Results for films with (001) faces, surface energy and mean nearest-neighbour distance

I calculated the surface energy and mean nearest-neighbour distance of 12 films with (001) faces with PET-OMat-S in UPET 0.3.1. The results are in the table.

```
crystal,crystal structure,film,surface energy (J/m²),mean nearest-neighbour distance (Å)
CaC2(001),I4/mmm,12.7 Å,0.65,1.69
PbSeO3(001),P2_1/m,12.8 Å,0.10,1.89
SbO2(001),C2/c,6.5 Å,0.99,1.96
CuS2(001),Pa-3,8.6 Å,0.15,2.17
Hf2NbN3(001),Immm,9.5 Å,2.26,2.17
Si(001),I4_1/amd,6.6 Å,0.80,2.43
Co(001),fcc,8.8 Å,2.61,2.46
W3Mo2(001),C2/m,10.0 Å,3.20,2.65
Li9Al4(001),P-1,5.1 Å,0.51,2.69
PbS(001),rock salt,5.9 Å,0.09,2.69
PdBiSb(001),P-1,6.3 Å,0.25,2.78
In(001),I-43d,5.6 Å,0.36,3.09
```

The mean nearest-neighbour distance does not follow the surface energy in any clear way in this set. W3Mo2(001) has the highest surface energy in the table (3.20 J/m²). The lowest surface energy belongs to PbS(001) (0.09 J/m²).